Calculated band gap and maximum atomic spin moment for crystals of space group R-3m

Calculated band gap and maximum atomic spin moment for 6 crystals of space group R-3m (r2SCAN+rVV10, VASP 6.6.1). Geometries: taken from a prior relaxation with rev-vdW-DF2.

```
crystal  band gap (eV)  max. spin moment of an atom (μB)
MnCl2             3.02                             4.513
NiCl2             2.28                             1.559
NiBr2             1.76                             1.496
NiI2              1.05                             1.352
Mn3Te4            0.00                             3.601
FeCl2             0.00                             3.608
```

In this table the band gap and the maximum atomic spin moment show no clear relation. The largest maximum atomic spin moment in the table is that of MnCl2 (4.513 μB), the smallest that of NiI2 (1.352 μB). Split by whether they contain nickel: 3 crystals do, with a mean maximum atomic spin moment of 1.469 μB, and the rest average 3.907 μB.